Calculated formation energy, Young's modulus and bulk modulus for crystals that contain indium

For this part of the report, 8 crystals that contain indium were calculated with PET-MAD-S 1.6 in UPET, and their formation energy, Young's modulus and bulk modulus are given in the table.

```
crystal            formation energy (eV/atom)  Young's modulus (GPa)  bulk modulus (GPa)
YInN2 (P4/nmm)                         -0.987                  256.9               154.5
Al2In4Sb3As3 (Cm)                      -0.314                   64.2                51.1
InAs (NiAs type)                       -0.083                   39.5                66.8
GaInS3 (P6_3/mmc)                      -0.671                   77.3                80.4
Ga2InSbAs2 (Imm2)                      -0.325                   78.2                54.3
InCuSn (I4/mmm)                         0.070                   51.0                61.5
YScInN3 (Amm2)                         -1.324                  159.6               143.7
GaIn5P6 (P3m1)                         -0.372                   84.4                66.7
```

InCuSn came out with the highest formation energy, 0.070 eV/atom, and YScInN3 with the lowest formation energy, -1.324 eV/atom. I found that a higher formation energy usually went together with a lower Young's modulus. An exception to this was YInN2: its formation energy (-0.987 eV/atom) was higher than that of YScInN3 (-1.324 eV/atom), but its Young's modulus (256.9 GPa) was higher than that of YScInN3 (159.6 GPa). The mean formation energy was -0.241 eV/atom for the 3 crystals that contain arsenic and -0.657 eV/atom for the remaining ones.